Young's modulus and formation energy of crystals of four elements

The table lists the Young's modulus and formation energy of 9 crystals of four elements. All values were calculated with PBEsol in the unnamed code.

```
crystal,Young's modulus (GPa),formation energy (eV/atom)
Li2CdSiTe4 (I-42m),27.9,-0.48
CdPb2SeS2 (P-3m1),65.9,-0.53
Mg2Zn2Te3Se (R3m),43.7,-0.63
BaAg2GeSe4 (I222),38.3,-0.70
Sc2Ge2Te4Se (Cm),71.3,-0.74
Mg2Zn2HgSe5 (I-4m2),50.8,-0.78
TiV2MoN4 (P3m1),572.1,-1.20
Mg4ZnCdO6 (Pm),224.4,-2.21
Li6AsPO8 (Pm),100.6,-2.22
```

The formation energy tends to fall as the Young's modulus rises. Some crystals do not follow this. Compare CdPb2SeS2 with BaAg2GeSe4. The Young's modulus of CdPb2SeS2 is higher, at 65.9 GPa versus 38.3 GPa. Its formation energy, at -0.53 eV/atom versus -0.70 eV/atom, is higher all the same. TiV2MoN4 too goes against the tendency when set beside Li6AsPO8. It has the higher Young's modulus of the two, 572.1 GPa compared with 100.6 GPa for Li6AsPO8. Its formation energy, -1.20 eV/atom, is higher than the -2.22 eV/atom found for Li6AsPO8.